# Refractive index, Grüneisen parameter, entropy at 298 K and elastic constant C44 of crystals of two elements: calculated values

Below, 12 crystals of two elements are listed together with their refractive index, Grüneisen parameter, entropy at 298 K and elastic constant C44, which were obtained from PBEsol calculations in Quantum ESPRESSO.

| crystal | structure | long-wavelength refractive index | Grüneisen parameter at 300 K | entropy at 298 K (J/(K·mol of atoms)) | C44 (GPa) |
|---|---|---|---|---|---|
| HfO2 | rutile | 2.1 | 0.673 | 20.4 | 104 |
| BeS | zinc blende | 2.3 | 0.798 | 15.1 | 83 |
| SiO2 | P4_12_12 | 1.5 | 0.661 | 15.6 | 70 |
| GaF3 | R-3c | 1.5 | 0.684 | 21.8 | 65 |
| Li3Sb | Fm-3m | 3.2 | 1.535 | 27.0 | 51 |
| SiS2 | I-42d | 2.3 | 0.496 | 23.9 | 32 |
| BaO2 | I4/mmm | 1.9 | 2.909 | 30.5 | 29 |
| BaF2 | fluorite | 1.6 | 1.723 | 31.9 | 26 |
| SrS | rock salt | 2.2 | 1.443 | 33.9 | 26 |
| Na2Se | antifluorite | 2.0 | 1.319 | 37.2 | 15 |
| SrTe | rock salt | 2.5 | 1.455 | 45.8 | 15 |
| RbBr | CsCl type | 1.7 | 2.210 | 53.9 | 7 |

For RbBr an entropy at 298 K of 53.9 J/(K·mol of atoms) was obtained, the highest in the set, and for BeS one of 15.1 J/(K·mol of atoms), the lowest. Where the entropy at 298 K is higher, the elastic constant C44 is mostly lower. An exception is found in HfO2 and BeS: the entropy at 298 K of HfO2 is higher (20.4 J/(K·mol of atoms) against 15.1 J/(K·mol of atoms)), yet its elastic constant C44 is higher (104 GPa against 83 GPa).